Listing of effective electron mass and mean nearest-neighbour distance for sheets that contain selenium

All values below come from rVV10 calculations in VASP 6.6.1 and give the effective electron mass and mean nearest-neighbour distance of 6 sheets that contain selenium.

```json
[
  {"crystal": "MoSe2", "form": "4 layers", "electron mass (mₑ)": 0.759, "mean nearest-neighbour distance (Å)": 2.5738},
  {"crystal": "AsSe2", "form": "single layer", "electron mass (mₑ)": 0.552, "mean nearest-neighbour distance (Å)": 2.4266},
  {"crystal": "Hf4SeS7", "form": "single layer", "electron mass (mₑ)": 0.410, "mean nearest-neighbour distance (Å)": 2.5750},
  {"crystal": "Sn4SeS7", "form": "single layer", "electron mass (mₑ)": 0.389, "mean nearest-neighbour distance (Å)": 2.6323},
  {"crystal": "GeSb2Te2Se2", "form": "single layer", "electron mass (mₑ)": 0.099, "mean nearest-neighbour distance (Å)": 2.8623},
  {"crystal": "BiSbTe2Se", "form": "single layer", "electron mass (mₑ)": 0.093, "mean nearest-neighbour distance (Å)": 3.0709}
]
```

As a rule, where the effective electron mass is larger, the mean nearest-neighbour distance is smaller. Not every pair follows the rule. The effective electron mass of MoSe2 is larger than that of AsSe2, 0.759 mₑ against 0.552 mₑ, yet its mean nearest-neighbour distance, 2.5738 Å, is larger than that of AsSe2, 2.4266 Å.